**Computed formation energy and Young's modulus of crystals of space group P-6m2 that contain sulfur**

We computed formation energy and Young's modulus with PET-MAD-S 1.6+D3(BJ) in UPET 0.3.1 for 9 crystals of space group P-6m2 that contain sulfur, and the table gives the results.

| crystal | formation energy (eV/atom) | Young's modulus (GPa) |
|---|---|---|
| W2TeS3 | -0.73 | 109.69 |
| WMoSe2S2 | -0.87 | 106.29 |
| Y4As2S3 | -1.95 | 91.44 |
| Ga2SeS | -0.76 | 53.61 |
| Ga4Se3S | -0.72 | 53.29 |
| Al4Se3S | -0.86 | 46.54 |
| GaInSeS | -0.70 | 46.47 |
| In2SeS | -0.71 | 40.95 |
| In4Se3S | -0.69 | 40.59 |

Looking at the formation energy, In4Se3S sits at the top with -0.69 eV/atom, while Y4As2S3 is at the bottom with -1.95 eV/atom. On the whole, a crystal with a higher formation energy usually has a lower Young's modulus. The tendency does not hold for W2TeS3 and Y4As2S3. The formation energy is -0.73 eV/atom for W2TeS3 and -1.95 eV/atom for Y4As2S3, while the Young's modulus is 109.69 GPa and 91.44 GPa respectively, so the Young's modulus of W2TeS3 is higher. Here the formation energy increases step by step as one element moves down its group: Al4Se3S -0.86 eV/atom, Ga4Se3S -0.72 eV/atom, In4Se3S -0.69 eV/atom.